For 15 films that contain lead we calculated the surface energy and mean nearest-neighbour distance with PET-MAD-S 1.6 in UPET 0.3.1, and the table collects the results.

```
crystal         crystal structure    film  surface energy (J/m²)  mean nearest-neighbour distance (Å)
SnPbTeS(010)                   Cm   6.6 Å                  0.413                                2.728
Sn2PbS3(10-10)              P-3m1   7.2 Å                  0.254                                2.647
CsPbBr3(010)                 Pnma   9.1 Å                  0.190                                2.975
Cd2Pb3Se5(010)               C2/m   6.0 Å                  0.164                                2.759
PbTe(001)               rock salt  16.4 Å                  0.240                                3.149
GePb3C2(11-20)               P3m1   4.0 Å                  0.613                                2.258
CdPbS2(10-10)                R-3m   6.9 Å                  0.494                                2.589
Cd4PbSe5(100)                Imm2   8.9 Å                  0.296                                2.647
PbSe(001)               rock salt  12.4 Å                  0.189                                2.833
Pb2TeS(11-20)                R-3m   4.4 Å                  0.198                                2.796
Cd2PbS3(100)                 Imm2   8.4 Å                  0.305                                2.550
SnPbSeS(11-20)                R3m   6.4 Å                  0.456                                2.640
K2SiPbTe4(010)               C2/m  10.5 Å                  0.021                                2.930
CrPbO4(001)                P2_1/c   3.5 Å                  0.305                                1.774
PbCl2(100)                   Pnma  15.1 Å                  0.450                                2.814
```

In general, a larger mean nearest-neighbour distance comes with a lower surface energy in this table, with some exceptions. Not every pair fits. For PbCl2(100) the mean nearest-neighbour distance is 2.814 Å and for Sn2PbS3(10-10) it is 2.647 Å, so PbCl2(100) is ahead there. Its surface energy, however, is higher: 0.450 J/m² for PbCl2(100), 0.254 J/m² for Sn2PbS3(10-10).